Computed band gaps for crystals that contain scandium

The band gaps in this table rest on calculations with vdW-DF in SIESTA and cover 11 crystals that contain scandium. A separate method, PBEsol, supplies the relaxed crystal structures used here. The mean atomic mass listed here derives from the formula and needs no calculation.

```
crystal    structure  mean atomic mass (u)  band gap (eV)
ScAl3O6           R3                 22.19           5.21
ScAlO3           R32                 23.99           4.45
LaScO3          Pnma                 46.37           4.01
ScBiO3          Pnma                 60.39           2.98
Sr2ScTaO6       Amm2                 49.71           1.47
YSc2InN4        Pmmm                 43.71           0.77
Sc2AlN3        P-3m1                 26.49           0.50
YSc2AlN4         R3m                 32.73           0.30
YScN2           C2/m                 40.47           0.15
Sc3RuC4         Immm                 35.50           0.00
Sc2CuGeN4      P-6m2                 35.26           0.00
```

No clear pattern connects the mean atomic masses in this table with the band gaps.